### Minimum direct gap and mean nearest-neighbour distance for a set of crystals of two elements

The table lists the minimum direct gap and mean nearest-neighbour distance of 10 crystals of two elements. All values were calculated with revPBE+D3(BJ) in VASP.

```
crystal             minimum direct gap (eV)  mean nearest-neighbour distance (Å)
PbI2 (R-3m)                             2.3                                 3.23
CaS (rock salt)                         3.2                                 2.81
CaS (P6_3/mmc)                          3.3                                 2.74
SnSe2 (CdI2 type)                       0.8                                 2.72
GaAs (zinc blende)                      0.6                                 2.45
HgO (P3_121)                            1.3                                 2.08
HgO (P3_221)                            1.3                                 2.08
BAs (wurtzite)                          2.3                                 2.05
SiC (zinc blende)                       4.6                                 1.88
SiC (Pnnm)                              1.9                                 1.74
```

In this set, the mean nearest-neighbour distance does not follow the minimum direct gap in any clear way. Of all entries, PbI2 shows the largest mean nearest-neighbour distance (3.23 Å). The smallest mean nearest-neighbour distance belongs to SiC (Pnnm) (1.74 Å).